Below are 7 point defects in crystals that contain sulfur. Their distance to the site's neighbours and change in volume per atom come from calculations with PET-OMat-S+D3(BJ), run in UPET 0.3.1.

\begin{tabular}{lrrrr}
\hline
crystal & crystal structure & defect & mean distance to neighbours (Å) & change in volume (\%) \\
\hline
Zn4SeS3 & Pm & 12.5\% In & 2.591 & 5.655 \\
MoSeS & P3m1 & 8.33\% Sb & 2.674 & 2.012 \\
In2SeS & P-6m2 & 25\% Sb & 2.897 & 1.272 \\
WS2 & P6\_3/mmc & 25\% Ga & 2.389 & 1.256 \\
GaInS2 & P-6m2 & 6.25\% Br & 2.763 & 1.025 \\
Sn2Se3S & Pc & 25\% Sb & 2.726 & -0.911 \\
SeS & P2 & 8.33\% Sb & 2.624 & -1.001 \\
\hline
\end{tabular}

The distance to the site's neighbours is largest for In2SeS with 25% Sb (2.897 Å) and smallest for WS2 with 25% Ga (2.389 Å). Knowing the change in volume per atom of a crystal here tells us little about its distance to the site's neighbours. The two are not clearly related.